A table of change in volume per atom and distance to the site's neighbours for antimony-doped crystals that contain selenium

For 11 antimony-doped crystals that contain selenium, the change in volume per atom and distance to the site's neighbours were calculated with PBEsol in VASP 6.6.1, and the table gathers the results.

```
crystal	crystal structure	defect	change in volume (%)	mean distance to neighbours (Å)
La2SeO2	P-3m1	Sb-doped, cell of 30 atoms	1.77	3.2069
Sn3Te2Se	P-3m1	Sb-doped, cell of 24 atoms	0.54	3.0269
Sn2SeS3	Ima2	Sb-doped, cell of 24 atoms	-0.16	2.9832
Cd8SeS7	Cmmm	Sb-doped, cell of 32 atoms	2.18	2.8553
Cd3TeSe2	P3m1	Sb-doped, cell of 24 atoms	-0.33	2.7495
MgHgTeSe	R3m	Sb-doped, cell of 32 atoms	-0.52	2.7309
Mg2Zn2Te3Se	Pm	Sb-doped, +2% biaxial strain in the (001) plane, cell of 32 atoms	0.36	2.7170
Se	P3_221	Sb-doped, cell of 27 atoms	-0.24	2.6579
ZnCd3Te3Se	R3m	Sb-doped, cell of 32 atoms	-0.29	2.6444
Zn5CdSe3S3	P3m1	Sb-doped, cell of 36 atoms	2.07	2.5522
FeSe2	Pnnm	Sb-doped, cell of 24 atoms	1.69	2.5004
```

No clear link between distance to the site's neighbours and change in volume per atom emerges from these rows. Splitting the table helps: the 3 entries that contain zinc average 2.6379 Å in distance to the site's neighbours, the remaining ones 2.8389 Å.